### Table of surface energy and mean nearest-neighbour distance for films with (010) faces

The table lists the surface energy and mean nearest-neighbour distance of 11 films with (010) faces, calculated with MACE-MPA-0 in MACE.

| crystal | crystal structure | film | surface energy (J/m²) | mean nearest-neighbour distance (Å) |
|---|---|---|---|---|
| ZnNiS4(010) | P2_1/c | 5.7 Å | 0.2 | 2.197 |
| TiAl6W(010) | C2/m | 3.8 Å | 1.9 | 2.628 |
| Pt2SiGe(010) | Pmc2_1 | 6.0 Å | 1.5 | 2.352 |
| CoPt2Rh(010) | C2/m | 5.4 Å | 2.1 | 2.568 |
| Fe2SbAsS2(010) | P-1 | 5.4 Å | 0.7 | 2.264 |
| WMo(010) | Cmmm | 11.2 Å | 3.0 | 2.714 |
| Al5SbAs3P(010) | Imm2 | 8.2 Å | 0.6 | 2.441 |
| SrS3(010) | Aea2 | 8.1 Å | 0.2 | 2.301 |
| TaNbP2(010) | Pmm2 | 11.6 Å | 2.4 | 2.482 |
| Al3AsPN(010) | Imm2 | 5.5 Å | 0.8 | 2.125 |
| ZrHfO4(010) | Cmmm | 6.9 Å | 0.6 | 2.021 |

A higher surface energy mostly goes with a larger mean nearest-neighbour distance in this table. The tendency does not hold for Al3AsPN(010) and SrS3(010): Al3AsPN(010) has the higher surface energy, 0.8 J/m² against 0.2 J/m², but a smaller mean nearest-neighbour distance, 2.125 Å against 2.301 Å. Looking at the mean nearest-neighbour distance column, the largest value belongs to WMo(010) (2.714 Å) and the smallest to ZrHfO4(010) (2.021 Å).